## Outward shift of the neighbours and maximum shift of a host atom, point defects in crystals that contain tellurium

Calculated outward shift of the neighbours and maximum shift of a host atom of 11 point defects in crystals that contain tellurium. Method PBEsol, program CP2K.

```
crystal     crystal structure                                               defect  mean outward shift of neighbours (Å)  max. shift of a host atom (Å)
PbTe                rock salt                  Pb-on-Te antisite, cell of 32 atoms                                  0.02                           0.02
PdTe2                    Pa-3                         Pd vacancy, cell of 23 atoms                                 -0.06                           0.07
GeTe                        –           Te-on-Ge antisite, sheet, cell of 36 atoms                                  0.05                           0.17
Cd3TeSeS                 P3m1                   Te-on-S antisite, cell of 24 atoms                                  0.20                           0.30
TiSn3Te4S4                R3m  S vacancy (next to 2 Sn and 1 Ti), cell of 23 atoms                                  0.26                           0.63
HfSnTe2S2                Imma                   S-on-Sn antisite, cell of 24 atoms                                 -0.13                           0.37
Te                     P3_121                         Te vacancy, cell of 26 atoms                                 -0.14                           0.16
Ge2Sb2Te5                  Cm    Sb-on-Ge antisite (site 1 of 2), cell of 36 atoms                                  0.07                           0.16
Ge3TeSeS                 P3m1                         Se vacancy, cell of 23 atoms                                 -0.20                           0.71
Bi2TeSe2                    –                  Te vacancy, sheet, cell of 34 atoms                                 -0.13                           0.15
GeSn2Te2Se               P3m1          Sn vacancy (next to 6 Te), cell of 23 atoms                                 -0.09                           0.35
```

Outward shift of the neighbours and maximum shift of a host atom show no clear relation in this table.